Here you find calculated mean nearest-neighbour distance and lattice parameter b for 15 crystals of space group P2 that contain oxygen. The method is PBEsol, and the program is the unnamed code.

```json
[
  {"crystal": "SiCO4", "mean nearest-neighbour distance (Å)": 1.443, "b (Å)": 4.378},
  {"crystal": "GeCO4", "mean nearest-neighbour distance (Å)": 1.482, "b (Å)": 4.377},
  {"crystal": "SnCO4", "mean nearest-neighbour distance (Å)": 1.528, "b (Å)": 4.172},
  {"crystal": "TiSi3Sn2O12", "mean nearest-neighbour distance (Å)": 1.691, "b (Å)": 5.108},
  {"crystal": "Zr2HfSi3O12", "mean nearest-neighbour distance (Å)": 1.715, "b (Å)": 5.596},
  {"crystal": "HfSiSnO6", "mean nearest-neighbour distance (Å)": 1.760, "b (Å)": 6.310},
  {"crystal": "SiGeSn2O8", "mean nearest-neighbour distance (Å)": 1.852, "b (Å)": 5.458},
  {"crystal": "Hf2TiSiO8", "mean nearest-neighbour distance (Å)": 1.876, "b (Å)": 5.395},
  {"crystal": "GaCuW2O8", "mean nearest-neighbour distance (Å)": 1.883, "b (Å)": 5.635},
  {"crystal": "SiSn3O8", "mean nearest-neighbour distance (Å)": 1.900, "b (Å)": 5.588},
  {"crystal": "MgTiTa2O8", "mean nearest-neighbour distance (Å)": 1.925, "b (Å)": 5.636},
  {"crystal": "ZrHfTiGeO8", "mean nearest-neighbour distance (Å)": 1.928, "b (Å)": 5.449},
  {"crystal": "MgZrTa2O8", "mean nearest-neighbour distance (Å)": 1.953, "b (Å)": 5.689},
  {"crystal": "TaNbBi2O8", "mean nearest-neighbour distance (Å)": 2.001, "b (Å)": 5.606},
  {"crystal": "Hf3SnO8", "mean nearest-neighbour distance (Å)": 2.033, "b (Å)": 5.706}
]
```

- Compare the lattice parameter b and mean nearest-neighbour distance columns. Mostly, where the lattice parameter b is larger, the mean nearest-neighbour distance is larger too.
- Compare HfSiSnO6 (lattice parameter b 6.310 Å, mean nearest-neighbour distance 1.760 Å) with ZrHfTiGeO8 (lattice parameter b 5.449 Å, mean nearest-neighbour distance 1.928 Å). HfSiSnO6 has the larger lattice parameter b, yet the smaller mean nearest-neighbour distance.
- In the series SiCO4 1.443 Å, GeCO4 1.482 Å, SnCO4 1.528 Å, one element is replaced by the next one down its group. Each time, the mean nearest-neighbour distance increases.
- Of all crystals in the table, Hf3SnO8 has the largest mean nearest-neighbour distance (2.033 Å). SiCO4 has the smallest mean nearest-neighbour distance (1.443 Å).